## Crystals that contain magnesium: formation energy, net spin moment per atom and band gap

Calculated values of formation energy, net spin moment per atom and band gap are given for 6 crystals that contain magnesium. All calculations were carried out in the unnamed plane-wave code at the LDA level.

```json
[
  {"crystal": "EuMg2Cu9", "structure": "P6_3/mmc", "formation energy (eV/atom)": -0.1472, "net moment per atom (μB)": 0.58, "band gap (eV)": 0.0},
  {"crystal": "Sr3MgFe2O6", "structure": "P4/mmm", "formation energy (eV/atom)": -2.4182, "net moment per atom (μB)": 0.45, "band gap (eV)": 0.0},
  {"crystal": "PrMg2Cu9", "structure": "P6_3/mmc", "formation energy (eV/atom)": -0.1282, "net moment per atom (μB)": 0.19, "band gap (eV)": 0.0},
  {"crystal": "Sr3MgIrO6", "structure": "R-3c", "formation energy (eV/atom)": -2.6286, "net moment per atom (μB)": 0.07, "band gap (eV)": 0.0},
  {"crystal": "MgNiS2", "structure": "Fd-3m", "formation energy (eV/atom)": -0.8265, "net moment per atom (μB)": 0.19, "band gap (eV)": 0.0},
  {"crystal": "Sr6MgCdIr2O12", "structure": "R32", "formation energy (eV/atom)": -2.4745, "net moment per atom (μB)": 0.08, "band gap (eV)": 0.0}
]
```

For most crystals in the table, a higher formation energy is accompanied by a larger net spin moment per atom. Against this tendency, the net spin moment per atom of PrMg2Cu9 (0.19 μB) is smaller than that of Sr3MgFe2O6 (0.45 μB), even though the formation energy of PrMg2Cu9 (-0.1282 eV/atom) is higher than that of Sr3MgFe2O6 (-2.4182 eV/atom).

Band gaps calculated with LDA are usually smaller than measured ones.